Here are 8 point defects in crystals that contain molybdenum, and for each one we've got the change in volume per atom and distance to the site's neighbours, computed with rev-vdW-DF2 using VASP 6.6.1.

```
crystal    crystal structure                                                                defect  change in volume (%)  mean distance to neighbours (Å)
PtMoTeSe3               P3m1                                            As-doped, cell of 24 atoms                  -3.3                            2.577
Mo2Te3Se                P3m1                                                              8.33% As                  -2.6                            2.530
WMo3Se7S                P3m1                                            Ta-doped, cell of 36 atoms                   0.4                            2.519
WMoTe3S                 P3m1  Cl-doped, +2.4% biaxial strain in the (0001) plane, cell of 24 atoms                   0.4                            2.583
WMoTe2Se2               P3m1                                            Ti-doped, cell of 24 atoms                   0.5                            2.643
WMoTe4                 P-3m1                                                              16.7% Sc                   1.2                            2.840
NbW2MoSe8              P-6m2                                                                25% Bi                   3.3                            2.968
MoTe2               P6_3/mmc                                                                25% In                   4.5                            3.126
```

- MoTe2 with 25% In has the largest change in volume per atom here, 4.5 %. At the other end is As-doped PtMoTeSe3, with -3.3 %.
- In most cases, a crystal with a larger change in volume per atom also has a larger distance to the site's neighbours.
- It doesn't hold for Ta-doped WMo3Se7S compared with As-doped PtMoTeSe3. Its change in volume per atom is larger (0.4 % against -3.3 %), yet its distance to the site's neighbours, at 2.519 Å, is smaller than that of As-doped PtMoTeSe3, at 2.577 Å.
- Of the crystals listed, 5 contain selenium. Their change in volume per atom averages -0.3 %, against 2.0 % for the remaining ones.